Calculated maximum atomic spin moment and mean nearest-neighbour distance of crystals that contain barium

The table below lists the maximum atomic spin moment and mean nearest-neighbour distance of 10 crystals that contain barium, and every value in it was calculated with HSE06 in the unnamed plane-wave code.

| crystal | structure | max. spin moment of an atom (μB) | mean nearest-neighbour distance (Å) |
|---|---|---|---|
| Ba2SrFe3O9 | P-3m1 | 3.7 | 2.11 |
| Ba2CuP2O8 | C2/m | 0.8 | 1.74 |
| BaMnF6 | Fm-3m | 2.7 | 1.90 |
| BaCo2O3 | Cmmm | 0.9 | 1.99 |
| Ba2TaFeO6 | Fm-3m | 4.2 | 2.17 |
| Ba2Fe2H2Se2O | I4/mmm | 3.5 | 2.48 |
| BaFeO3 | cubic perovskite | 3.7 | 2.13 |
| BaYFe2O5 | P4/mmm | 3.9 | 2.13 |
| BaSr2Fe3O9 | P-3m1 | 3.7 | 2.09 |
| Ba2SrRuO6 | R-3 | 1.2 | 2.12 |

If we sort the table by mean nearest-neighbour distance, Ba2Fe2H2Se2O comes out on top with 2.48 Å, and Ba2CuP2O8 sits at the bottom with 1.74 Å. There is a clear trend between the maximum atomic spin moment and the mean nearest-neighbour distance. On the whole, the crystals with a larger maximum atomic spin moment also show a larger mean nearest-neighbour distance. We should not expect the rule to hold for every pair. For BaYFe2O5 and Ba2Fe2H2Se2O, the maximum atomic spin moment values are 3.9 μB and 3.5 μB, so BaYFe2O5 has the larger one, but the mean nearest-neighbour distance values are 2.13 Å and 2.48 Å, and the mean nearest-neighbour distance of BaYFe2O5 is smaller. A second exception comes from BaSr2Fe3O9 and Ba2SrRuO6. Of the two, BaSr2Fe3O9 has the larger maximum atomic spin moment, 3.7 μB against 1.2 μB, yet its mean nearest-neighbour distance of 2.09 Å is smaller than the 2.12 Å of Ba2SrRuO6.